Maximum shift of a host atom and maximum gap near the Fermi level of point defects in crystals that contain lead

The table lists the maximum shift of a host atom and maximum gap near the Fermi level of 14 point defects in crystals that contain lead, as calculated with r2SCAN in VASP 6.6.1.

| crystal | crystal structure | defect | max. shift of a host atom (Å) | max. gap near the Fermi level (eV) |
|---|---|---|---|---|
| Pb5Se3S2 | C2/m | S vacancy, cell of 29 atoms | 0.09 | 0.4 |
| PbF2 | Pnma | F vacancy (4-fold site), cell of 23 atoms | 0.16 | 2.9 |
| Sn4PbTe5 | I4/mmm | Sn vacancy (site 2 of 2), cell of 29 atoms | 0.20 | 0.5 |
| SnPb4TeSe4 | R3m | Se-on-Pb antisite (site 3 of 4), cell of 30 atoms | 0.22 | 0.4 |
| CdPbTeSe | R3m | Cd vacancy, cell of 27 atoms | 0.23 | 0.7 |
| Li2GePbS4 | I-42m | Li vacancy, cell of 31 atoms | 0.26 | 2.6 |
| MgPbTeSe | R3m | Li interstitial, cell of 29 atoms | 0.26 | 0.8 |
| Ca2PbO4 | Pbam | Ca vacancy, cell of 27 atoms | 0.29 | 1.5 |
| Pb3TeSe2 | Immm | Se-on-Pb antisite (site 1 of 2), cell of 30 atoms | 0.32 | 0.5 |
| PbS | rock salt | Li interstitial, cell of 33 atoms | 0.32 | 0.6 |
| Ge4PbO9 | C2 | O vacancy (site 2 of 5), cell of 27 atoms | 0.39 | 2.8 |
| BaPbO3 | Imma | H interstitial, cell of 31 atoms | 0.57 | 0.2 |
| PbSe | rock salt | Se interstitial, cell of 33 atoms | 0.58 | 0.4 |
| HgPbS2 | R3m | Hg vacancy, cell of 27 atoms | 1.33 | 1.5 |

The largest maximum shift of a host atom in the table is found for the Hg vacancy in HgPbS2 (1.33 Å), the smallest for the S vacancy in Pb5Se3S2 (0.09 Å). When the maximum shift of a host atom and the maximum gap near the Fermi level are compared across the table, no consistent relation is found.